**Crystals of space group R-3m: elastic constant C12, maximum zone-centre phonon frequency without LO shift, elastic constant C33 and mean nearest-neighbour distance**

In the following table, 9 crystals of space group R-3m are compared by their elastic constant C12, maximum zone-centre phonon frequency without LO shift, elastic constant C33 and mean nearest-neighbour distance. These values come from calculations with PET-OMAD-S in UPET.

| crystal | C12 (GPa) | max. phonon at Γ, no LO shift (cm⁻¹) | C33 (GPa) | mean nearest-neighbour distance (Å) |
|---|---|---|---|---|
| Hf2W3N5 | 298 | 567.5 | 405 | 2.175 |
| TaNb4N5 | 215 | 606.0 | 460 | 2.178 |
| Nb2SiC | 128 | 644.5 | 281 | 2.315 |
| Sc4AlN5 | 104 | 679.8 | 437 | 2.185 |
| Mg3ZnSn2O8 | 100 | 687.0 | 272 | 2.006 |
| YHfN2 | 96 | 557.6 | 350 | 2.291 |
| CdSn3Se4 | 40 | 155.3 | 75 | 2.919 |
| Pb2NCl | 36 | 351.0 | 110 | 2.704 |
| KN3 | 8 | 2140.2 | 44 | 1.596 |

Looking at the elastic constant C33, the two ends of the range are TaNb4N5 with 460 GPa and KN3 with 44 GPa. There is a general tendency for the elastic constant C33 and the elastic constant C12 to rise together, so a higher elastic constant C33 usually comes with a higher elastic constant C12. TaNb4N5 and Hf2W3N5 go against this tendency. TaNb4N5 has the higher elastic constant C33 of the two (460 GPa against 405 GPa), but its elastic constant C12 (215 GPa) is lower than that of Hf2W3N5 (298 GPa).